So far, 8 crystals of three elements have been calculated with PBE+D3(BJ) in SIESTA, and their band gaps are listed in the table. All structures come from an earlier relaxation with PBEsol. Mean atomic masses were taken from the formulas, not from the calculations.

```
crystal	structure	mean atomic mass (u)	band gap (eV)
CsSnCl3	cubic perovskite	72	0.7
BaLa2Cl8	C2/m	64	4.0
Cs2SnF6	P-3m1	55	5.6
BaSb2O6	P-31m	53	3.0
RbGeCl3	P2_1/m	53	3.6
GaAlN2	P4/mmm	31	1.1
AlBP2	R3m	25	0.4
LiAlO2	R-3m	16	6.4
```

No clear connection between band gap and mean atomic mass appears in these results.